The table below lists the elastic constant C13, Debye temperature and elastic constant C33 of 15 crystals that contain gallium. All values were calculated with MACE-MPA-0 in MACE.

```
crystal             C13 (GPa)  elastic Debye temperature (K)  C33 (GPa)
La2GaCu (P4/mmm)           42                          198.0      63.89
Ga2InSbAs2 (I-4m2)         42                          239.0      74.18
GaInSb2 (R3m)              25                          204.4      86.10
Ga2InSb3 (R3)              24                          218.2      91.20
Y4GaAgHg2 (R-3m)           40                          202.8     108.41
Ga4In4As5P3 (P3m1)         33                          265.0     124.19
GaCu2BS4 (I-42m)           73                          377.6     127.16
AlGa2As3 (P3m1)            39                          315.5     132.73
Sc3ZnGaCdO8 (R3m)          95                          490.9     246.20
GaB2PN2 (I-4m2)           149                          713.4     260.24
Y4GaN5 (R-3m)              82                          461.4     302.11
Ga4InN5 (R-3m)             95                          562.9     400.42
GaRu2 (P6_3/mmc)          178                          273.7     403.86
Sc5Ga2N7 (R-3m)            92                          732.4     415.36
Sc4GaN5 (R-3m)             87                          778.2     421.68
```

The elastic constant C33 and the Debye temperature tend to go together here. Where the elastic constant C33 is higher, the Debye temperature is mostly higher as well. Compare GaRu2 with Sc3ZnGaCdO8: the elastic constant C33 of GaRu2 is higher (403.86 GPa against 246.20 GPa), while its Debye temperature is lower (273.7 K against 490.9 K). This runs against the tendency. Of the crystals listed, 5 contain nitrogen. Their mean Debye temperature is 649.7 K, while that of the others is 278.5 K.